The band gap and volume per atom in this table come from PBE0 calculations in VASP and cover 6 crystals of three elements. The mean atomic mass needs no calculation and follows directly from each formula.

```
crystal                   band gap (eV)  mean atomic mass (u)  volume per atom (Å³)
KTaO3 (cubic perovskite)           4.23                    54                  12.7
Ga3BAs4 (Pmm2)                     1.89                    65                  20.2
ZnSnP2 (P-4m2)                     2.00                    62                  22.6
GaAl3As4 (Amm2)                    2.67                    56                  22.9
MgHgSe2 (P-4m2)                    2.14                    96                  27.8
Cs2SnI6 (Fm-3m)                    1.70                   127                  46.1
```

The largest volume per atom in the table belongs to Cs2SnI6 (46.1 Å³), the smallest to KTaO3 (12.7 Å³). Crystals with a larger volume per atom mostly have a higher mean atomic mass as well, though not in every case. GaAl3As4 does not fit the trend. Compared with Ga3BAs4, its volume per atom is larger (22.9 Å³ against 20.2 Å³), while its mean atomic mass is lower (56 u against 65 u).